Calculated minimum direct gap and volume per atom for crystals that contain caesium

Using GPAW 26.7.0 at the PBE level, we calculated the minimum direct gap and volume per atom of 8 crystals that contain caesium. The values are listed below. The mean atomic mass is not a result of the calculations. It follows directly from the chemical formula.

| crystal | structure | minimum direct gap (eV) | volume per atom (Å³) | mean atomic mass (u) |
|---|---|---|---|---|
| CsNaGeF6 | F-43m | 5.548 | 17.9 | 38.06 |
| Cs2GaAgF6 | Fm-3m | 2.612 | 18.2 | 55.74 |
| CsNaF2 | R-3m | 5.478 | 20.1 | 48.47 |
| Cs2GaTlF6 | Fm-3m | 5.090 | 20.4 | 65.39 |
| Cs2InAgCl6 | Fm-3m | 1.028 | 30.2 | 70.12 |
| CsGeBr3 | R3m | 1.469 | 38.7 | 89.05 |
| Cs3Sb | Fm-3m | 0.987 | 50.9 | 130.12 |
| Cs4PbI6 | R-3c | 3.425 | 54.7 | 136.39 |

CsNaGeF6 has the largest minimum direct gap in the table, at 5.548 eV, whereas the smallest minimum direct gap belongs to Cs3Sb, at 0.987 eV. If the crystals are compared in pairs, the one with the higher mean atomic mass usually has the smaller minimum direct gap.

Cs4PbI6 and Cs2InAgCl6 go against this tendency. The mean atomic mass is higher for Cs4PbI6 (136.39 u) than for Cs2InAgCl6 (70.12 u), whereas the minimum direct gap of Cs4PbI6, 3.425 eV, is larger than that of Cs2InAgCl6, 1.028 eV. For the 4 crystals that contain fluorine, the mean minimum direct gap comes to 4.682 eV. For all other crystals it is 1.727 eV.